## Crystals of three elements: effective electron mass and volume per atom

The table below lists the effective electron mass and volume per atom of 13 crystals of three elements. All values were calculated with PBE+D3(BJ) in VASP.

\begin{tabular}{lrrr}
\hline
crystal & structure & electron mass (mₑ) & volume per atom (Å³) \\
\hline
GaInSe2 & Pm & 0.09 & 26.745 \\
Mg2PbI6 & R3m & 0.64 & 36.009 \\
W2TeSe3 & P-6m2 & 0.41 & 20.902 \\
SnSeS & P2\_1/m & 0.30 & 24.089 \\
K2GeBr6 & P2\_1/c & 0.51 & 30.501 \\
GaIn3O6 & R3 & 0.16 & 12.182 \\
Si2GeO6 & C222 & 0.55 & 14.689 \\
Na2HgO2 & I4/mmm & 0.55 & 15.390 \\
SbSBr & Pnma & 0.38 & 26.052 \\
W2Te3Se & P-3m1 & 0.52 & 23.104 \\
Sn2SeS3 & Pmc2\_1 & 0.32 & 23.442 \\
Al8Se5S3 & P3m1 & 0.79 & 23.283 \\
ScB5N6 & P-62m & 0.65 & 9.392 \\
\hline
\end{tabular}

The largest effective electron mass in the table belongs to Al8Se5S3, at 0.79 mₑ. At the other end, GaInSe2 has the smallest effective electron mass, at 0.09 mₑ. In this table the effective electron mass and the volume per atom show no clear relation to each other.